Calculated distance to the site's neighbours and change in volume per atom of lead-doped crystals

Here we look at 15 lead-doped crystals. Their distance to the site's neighbours and change in volume per atom were calculated in VASP with r2SCAN, and the table below shows the results.

| crystal | crystal structure | defect | mean distance to neighbours (Å) | change in volume (%) |
|---|---|---|---|---|
| TiH2 | fluorite | Pb-doped, cell of 24 atoms | 2.454 | 9.2 |
| WMoSi3Ge | P4mm | Pb-doped, cell of 24 atoms | 2.829 | 6.2 |
| Ga3AlN4 | P-43m | Pb-doped, cell of 32 atoms | 2.252 | 4.2 |
| Hf2Ta3NbC6 | P2/m | Pb-doped, cell of 24 atoms | 2.398 | 3.5 |
| AlGa2InAs4 | Pm | Pb-doped, cell of 32 atoms | 2.755 | 3.0 |
| Al3Ga2As5 | R3m | Pb-doped, cell of 30 atoms | 2.760 | 2.9 |
| ScInN2 | P3m1 | Pb-doped, cell of 36 atoms | 2.322 | 2.7 |
| Al5Mo | R-3c | Pb-doped, cell of 36 atoms | 2.880 | 2.2 |
| Ga2InAs2P | P3m1 | Pb-doped, cell of 24 atoms | 2.692 | 2.1 |
| AlGaInAs3 | P3m1 | Pb-doped, cell of 24 atoms | 2.733 | 2.1 |
| KSbO3 | R-3 | Pb-doped, cell of 40 atoms | 2.742 | 1.7 |
| NbAlRu2 | Heusler | Pb-doped, cell of 32 atoms | 2.750 | 1.7 |
| K2Al2Sb2O7 | P-3m1 | Pb-doped, cell of 26 atoms | 2.093 | 1.6 |
| CsBi2 | cubic Laves | Pb-doped, cell of 24 atoms | 3.451 | 0.3 |
| BaF2 | fluorite | Pb-doped, cell of 24 atoms | 2.606 | -1.6 |

The change in volume per atom ranges from -1.6 % for Pb-doped BaF2 up to 9.2 % for Pb-doped TiH2. The change in volume per atom and the distance to the site's neighbours do not appear to be related in any clear way for these crystals.